Films with (11-20) faces: work function and surface energy

Calculations with PBEsol in the unnamed code provided the work function and surface energy of the 8 films with (11-20) faces in the table.

| crystal | crystal structure | film | work function (eV) | surface energy (J/m²) |
|---|---|---|---|---|
| TaNb2N3(11-20) | P-6m2 | 4.4 Å | 4.003 | 3.3 |
| HfNb2(11-20) | P-3m1 | 4.7 Å | 4.269 | 2.0 |
| AuPt(11-20) | WC type | 9.7 Å | 5.260 | 1.6 |
| FeCo2Ni4(11-20) | R-3m | 4.9 Å | 4.503 | 2.8 |
| ZrWC2(11-20) | P-6m2 | 6.2 Å | 3.790 | 3.5 |
| CoSe(11-20) | NiAs type | 8.9 Å | 4.842 | 0.6 |
| NiS(11-20) | R3m | 9.4 Å | 5.310 | 0.8 |
| ZrHf(11-20) | WC type | 6.3 Å | 3.184 | 1.9 |

With some exceptions, the crystals with a larger work function are those with a lower surface energy. One deviation concerns TaNb2N3(11-20) and ZrHf(11-20): with 4.003 eV against 3.184 eV, TaNb2N3(11-20) has the larger work function, yet its surface energy, 3.3 J/m², is higher than the 1.9 J/m² of ZrHf(11-20). Among the listed crystals, the work function is largest for NiS(11-20) (5.310 eV) and smallest for ZrHf(11-20) (3.184 eV).